# Table of density, band gap and mean nearest-neighbour distance for crystals that contain tellurium

Listed below are 7 crystals that contain tellurium with their density, band gap and mean nearest-neighbour distance, calculated in the unnamed code at the HSE12 level.

| crystal | density (g/cm³) | band gap (eV) | mean nearest-neighbour distance (Å) |
|---|---|---|---|
| TeSe3 (R-3c) | 6.29 | 0.000 | 2.800 |
| Cu2HgSiTe4 (I-42m) | 6.39 | 1.168 | 2.586 |
| MgTe (rock salt) | 4.85 | 1.309 | 2.963 |
| Mg6Te5Se (C2/m) | 4.76 | 1.416 | 2.855 |
| Ga2Te5 (I4/m) | 5.68 | 1.853 | 2.694 |
| CaTe (NiAs type) | 4.25 | 2.733 | 3.202 |
| TeO3 (R-3c) | 6.38 | 3.614 | 1.896 |

Ordering the crystals by mean nearest-neighbour distance shows that the density is generally lower where the mean nearest-neighbour distance is larger. TeSe3 and Ga2Te5 depart from this tendency. The mean nearest-neighbour distance of TeSe3 is larger (2.800 Å against 2.694 Å), but its density is higher (6.29 g/cm³ against 5.68 g/cm³). Cu2HgSiTe4 shows the highest density in the table, 6.39 g/cm³. The lowest density, 4.25 g/cm³, belongs to CaTe.